We look at 11 crystals of space group I-42m. Their formation energy, bulk modulus, longitudinal speed of sound and Poisson's ratio were calculated with PET-OMat-S. The code was UPET.

| crystal | formation energy (eV/atom) | bulk modulus (GPa) | longitudinal speed of sound (km/s) | Poisson's ratio |
|---|---|---|---|---|
| Rb3SbSe4 | -0.770 | 12 | 2.220 | 0.4205 |
| Li2CdGeTe4 | -0.524 | 26 | 3.014 | 0.3037 |
| NaZn2AlTe4 | -0.542 | 34 | 3.353 | 0.3365 |
| GaAgHg2S4 | -0.320 | 54 | 3.596 | 0.3507 |
| Mg2GaAgSe4 | -0.848 | 46 | 3.966 | 0.3497 |
| LiAg2PS4 | -0.439 | 43 | 4.122 | 0.3502 |
| Zn2Al2Pd5Pt7 | -0.501 | 179 | 4.154 | 0.3679 |
| MgCu2SiSe4 | -0.531 | 61 | 4.523 | 0.3217 |
| In2CdSnP4 | -0.172 | 57 | 4.631 | 0.2694 |
| Fe2Co6Ni6PdPt | -0.024 | 177 | 5.366 | 0.2934 |
| Al3Co4SiGe4 | -0.262 | 124 | 5.522 | 0.3450 |

Longitudinal speed of sound and formation energy tend to go together. Where the longitudinal speed of sound is higher, the formation energy is usually higher too. MgCu2SiSe4 and GaAgHg2S4 are one exception. The longitudinal speed of sound of MgCu2SiSe4 is higher (4.523 km/s against 3.596 km/s). But its formation energy is lower (-0.531 eV/atom against -0.320 eV/atom). Split the table in two. The 3 crystals that contain selenium have a mean formation energy of -0.716 eV/atom. The rest have a mean of -0.348 eV/atom. Fe2Co6Ni6PdPt has the highest formation energy, at -0.024 eV/atom. Mg2GaAgSe4 has the lowest, at -0.848 eV/atom.